## Computed outward shift of the neighbours and maximum shift of a host atom for tungsten vacancies

Below are 9 tungsten vacancies with their outward shift of the neighbours and maximum shift of a host atom. We computed them with EAM, using LAMMPS 22 Jul 2025.

| crystal | crystal structure | defect | mean outward shift of neighbours (Å) | max. shift of a host atom (Å) |
|---|---|---|---|---|
| W4Mo3 | I4/mmm | W vacancy (next to 4 Mo and 4 W), cell of 34 atoms | −0.058 | 0.080 |
| ZrW2 | I4_1/amd | W vacancy, −2.4% biaxial strain in the (001) plane, cell of 23 atoms | −0.121 | 0.163 |
| TiW | CsCl type | W vacancy, cell of 31 atoms | −0.149 | 0.149 |
| AgW3 | P2/m | W vacancy (site 2 of 2), cell of 23 atoms | −0.012 | 0.199 |
| W2Mo | P-3m1 | W vacancy, cell of 26 atoms | −0.054 | 0.070 |
| WMo | Imma | W vacancy, cell of 35 atoms | −0.052 | 0.067 |
| Re2W | P-3m1 | W vacancy, cell of 23 atoms | −0.002 | 0.171 |
| TaW2 | Fmmm | W vacancy, −1.2% biaxial strain in the (001) plane, cell of 35 atoms | −0.006 | 0.083 |
| TaW | Cmmm | W vacancy, cell of 31 atoms | −0.063 | 0.089 |

The largest outward shift of the neighbours is found for the W vacancy in Re2W (−0.002 Å), the smallest outward shift of the neighbours for the W vacancy in TiW (−0.149 Å). There is no clear trend between outward shift of the neighbours and maximum shift of a host atom among these crystals.